### Elemental crystals compared by bulk modulus and volume per atom

Calculations with PBEsol, run in SIESTA 5.4.2, supplied the bulk modulus and volume per atom of the 15 elemental crystals collected in the table below.

```
crystal  structure  bulk modulus (GPa)  volume per atom (Å³)
Mg             hcp                37.1                22.399
Al        P6_3/mmc                80.9                16.341
Au        P6_3/mmc               172.4                17.296
Ge            Ia-3                63.3                21.547
Zr             bcc                96.6                21.924
Fe             hcp               336.7                 9.841
Hf             hcp               122.4                21.513
Bi             bcc                60.8                30.769
Na             hcp                 9.1                35.822
Sb             bcc                73.5                26.899
Al             hcp                77.5                16.435
Si            Ia-3                88.6                18.254
Ag             hcp               112.0                16.951
Se           Pm-3m                79.1                22.248
Ti             fcc               116.5                16.773
```

At one end of the range stands Na, whose volume per atom of 35.822 Å³ is the largest here. At the other end is Fe, with 9.841 Å³. In most cases, the crystals with the larger volume per atom turn out to be the ones with the lower bulk modulus.

The comparison between Hf and Al (P6_3/mmc) breaks the pattern. The volume per atom is 21.513 Å³ for Hf and 16.341 Å³ for Al (P6_3/mmc), but the bulk modulus of Hf, 122.4 GPa, is higher than the 80.9 GPa found for Al (P6_3/mmc). Likewise, the volume per atom of Zr is larger than that of Al (hcp), 21.924 Å³ against 16.435 Å³, and still its bulk modulus is higher, with 96.6 GPa for Zr compared with 77.5 GPa for Al (hcp).